The table lists the distance to the site's neighbours and change in volume per atom of 7 point defects in crystals that contain nitrogen. We calculate all values with PBEsol in the unnamed plane-wave code.

```
crystal   crystal structure                                            defect  mean distance to neighbours (Å)  change in volume (%)
MoN                    Amm2  12.5% W, −3% biaxial strain in the (10-10) plane                            2.119                   0.1
InAlN2                   Cm                         P-doped, cell of 32 atoms                            2.319                   3.7
AcN                wurtzite                                          5.56% Si                            2.923                   2.3
AlGa3PN3                 Cm                                          8.33% Zn                            2.109                  −0.9
InN                wurtzite                                          4.17% Mn                            1.932                  −1.2
AlIn2N3                  Cm                                          16.7% Si                            2.459                  10.4
AlGa7N8                P3m1                                           12.5% C                            2.003                   1.2
```

The distance to the site's neighbours and the change in volume per atom mostly rise together: a larger distance to the site's neighbours usually comes with a larger change in volume per atom. MoN with 12.5% W does not follow this trend. Its distance to the site's neighbours is larger than that of AlGa7N8 with 12.5% C (2.119 Å against 2.003 Å), but its change in volume per atom is smaller (0.1 % against 1.2 %).

Taking the 3 crystals that contain indium as one group, we obtain a mean change in volume per atom of 4.3 %. The other crystals give 0.7 %. At 10.4 %, the change in volume per atom of AlIn2N3 with 16.7% Si is the largest change in volume per atom in the table. The smallest change in volume per atom belongs to InN with 4.17% Mn, with −1.2 %.